# Table: band gap, energy above the bulk and layer spacing for sheets that contain zinc

Below are the band gap, energy above the bulk and layer spacing of 10 sheets that contain zinc. None of these numbers comes from experiment. They were all calculated in VASP 6.6.1 at the rev-vdW-DF2 level.

| crystal | form | band gap (eV) | energy above the bulk (J/m²) | layer spacing (Å) |
|---|---|---|---|---|
| ZnCl2 | 4 layers | 4.13 | 0.22 | 5.826 |
| ZnCdH4O4 | 2 layers | 1.97 | 0.49 | 4.610 |
| ZnSnSeS | 2 layers | 1.26 | 0.30 | 7.960 |
| ZnSnS2 | 3 layers | 1.07 | 0.29 | 7.750 |
| ZnPtO2 | 2 layers | 0.70 | 0.49 | 6.218 |
| ZnIn2S4 | 2 layers | 0.00 | 0.57 | 12.525 |
| Zn2In2S5 | 2 layers | 0.00 | 0.78 | 15.402 |
| ZnSnTeSe | 2 layers | 0.00 | 1.16 | 15.250 |
| Zn3SiSe | 3 layers | 0.00 | 0.37 | 6.943 |
| ZnPbO2 | 2 layers | 0.00 | 0.27 | 13.375 |

A rough rule holds in this set. A larger layer spacing tends to come with a smaller band gap. Treat it as a tendency only. Not every pair follows the trend. For ZnSnSeS the layer spacing is 7.960 Å and the band gap is 1.26 eV. For ZnPtO2 they are 6.218 Å and 0.70 eV. So ZnSnSeS has the larger layer spacing, but its band gap is larger. Which crystal has the largest layer spacing? It is Zn2In2S5, at 15.402 Å. The smallest belongs to ZnCdH4O4, at 4.610 Å.